# Maximum zone-centre phonon frequency without LO shift and lattice parameter a of crystals of space group P3_121

Each row gives maximum zone-centre phonon frequency without LO shift and lattice parameter a for one of 6 crystals of space group P3_121. The values come from SevenNet-l3i5 calculations in SevenNet 0.13.0.

| crystal | max. phonon at Γ, no LO shift (cm⁻¹) | a (Å) |
|---|---|---|
| BeCl2 | 557.81 | 5.87 |
| BeBr2 | 558.09 | 6.29 |
| GaBiO4 | 673.34 | 5.35 |
| BeF2 | 820.83 | 4.79 |
| GaSbO4 | 823.06 | 5.30 |
| BeH2 | 1950.17 | 4.15 |

Of all crystals listed, BeBr2 has the largest lattice parameter a (6.29 Å) and BeH2 the smallest (4.15 Å). A higher maximum zone-centre phonon frequency without LO shift tends to go with a smaller lattice parameter a. This is a tendency, not a strict rule. An exception: BeBr2 has a higher maximum zone-centre phonon frequency without LO shift than BeCl2 (558.09 cm⁻¹ against 557.81 cm⁻¹), yet its lattice parameter a of 6.29 Å is larger than the 5.87 Å of BeCl2.